With rSCAN in VASP 6.6.1, we calculate the volume per atom, density and formation energy of 12 crystals of space group I4/mmm and list them below.

```json
[
  {"crystal": "Sn3Te2S", "volume per atom (Å³)": 29.85, "density (g/cm³)": 5.966, "formation energy (eV/atom)": -0.2568},
  {"crystal": "Sn4PbTe5", "volume per atom (Å³)": 32.91, "density (g/cm³)": 6.660, "formation energy (eV/atom)": -0.3078},
  {"crystal": "TiNb2N3", "volume per atom (Å³)": 10.31, "density (g/cm³)": 7.399, "formation energy (eV/atom)": -1.4571},
  {"crystal": "HfNi2Si2", "volume per atom (Å³)": 13.31, "density (g/cm³)": 8.783, "formation energy (eV/atom)": -0.7837},
  {"crystal": "HfCo2Si2", "volume per atom (Å³)": 13.02, "density (g/cm³)": 8.989, "formation energy (eV/atom)": -0.7202},
  {"crystal": "Zr2Hf3O10", "volume per atom (Å³)": 10.74, "density (g/cm³)": 9.051, "formation energy (eV/atom)": -3.8271},
  {"crystal": "NdAu2Si2", "volume per atom (Å³)": 19.06, "density (g/cm³)": 10.355, "formation energy (eV/atom)": -0.6483},
  {"crystal": "NdAu2Sn2", "volume per atom (Å³)": 24.50, "density (g/cm³)": 10.514, "formation energy (eV/atom)": -0.5592},
  {"crystal": "NdAu2Ge2", "volume per atom (Å³)": 20.68, "density (g/cm³)": 10.973, "formation energy (eV/atom)": -0.5831},
  {"crystal": "ZrTa2C3", "volume per atom (Å³)": 11.65, "density (g/cm³)": 11.617, "formation energy (eV/atom)": -0.8562},
  {"crystal": "Hf2W3N5", "volume per atom (Å³)": 10.69, "density (g/cm³)": 15.200, "formation energy (eV/atom)": -0.7695},
  {"crystal": "TaW2", "volume per atom (Å³)": 16.37, "density (g/cm³)": 18.553, "formation energy (eV/atom)": -0.1161}
]
```

Crystals with a larger volume per atom mostly have a higher formation energy as well. The tendency fails for NdAu2Sn2 against TaW2: the volume per atom of NdAu2Sn2 is larger (24.50 Å³ versus 16.37 Å³), and still its formation energy is lower (-0.5592 eV/atom versus -0.1161 eV/atom). We find a further counterexample in ZrTa2C3 and Hf2W3N5. The volume per atom of ZrTa2C3 is larger (11.65 Å³ compared with 10.69 Å³), but the formation energy of ZrTa2C3 is lower than that of Hf2W3N5, at -0.8562 eV/atom against -0.7695 eV/atom. Zr2Hf3O10 and Hf2W3N5 have nearly the same volume per atom, 10.74 Å³ and 10.69 Å³, yet their formation energy differs clearly: -3.8271 eV/atom against -0.7695 eV/atom. Going down the group in NdAu2Si2 19.06 Å³, NdAu2Ge2 20.68 Å³, NdAu2Sn2 24.50 Å³, the volume per atom increases every time. The 3 crystals that contain tin have a mean volume per atom of 29.09 Å³, while the others average 13.98 Å³.